### Calculated formation energy, mean nearest-neighbour distance and density of crystals that contain mercury

The following table gives 9 crystals that contain mercury together with their formation energy, mean nearest-neighbour distance and density, as obtained from PBE calculations run in the unnamed code. Do not mistake the mean atomic mass for a computed property, because it comes straight from the formula of each crystal. PBE usually gives volumes slightly larger than measured, and so densities that are slightly too low.

| crystal | structure | formation energy (eV/atom) | mean nearest-neighbour distance (Å) | density (g/cm³) | mean atomic mass (u) |
|---|---|---|---|---|---|
| Cs2HgPdI6 | I4/mmm | -0.918 | 3.00 | 4.9 | 133 |
| Cd2Hg2SeS3 | R3m | -0.398 | 2.59 | 6.1 | 100 |
| Ga2HgS4 | P-42m | -0.540 | 2.36 | 4.7 | 67 |
| NaSc3HgSbAs3 | R3m | -0.471 | 2.73 | 4.5 | 78 |
| MgZnCdHgSe4 | Aem2 | -0.689 | 2.56 | 5.4 | 90 |
| Co3HgC | Pm-3m | 0.207 | 2.08 | 11.3 | 78 |
| LiHgC12 | P6/mmm | -0.116 | 1.70 | 3.0 | 25 |
| HgPbS2 | P-4m2 | -0.235 | 2.68 | 6.2 | 118 |
| Ni3HgO4 | Pm-3n | -0.510 | 2.01 | 8.6 | 55 |

A higher mean atomic mass and a larger mean nearest-neighbour distance tend to go together in these crystals, even if not every crystal fits the pattern. Not every pair follows this pattern. Compare Cd2Hg2SeS3 and NaSc3HgSbAs3: Cd2Hg2SeS3 has the higher mean atomic mass, 100 u to 78 u, and still its mean nearest-neighbour distance, 2.59 Å, is smaller than the 2.73 Å of NaSc3HgSbAs3. Cs2HgPdI6 stands out with the largest mean nearest-neighbour distance in the table (3.00 Å), while the smallest mean nearest-neighbour distance belongs to LiHgC12 (1.70 Å).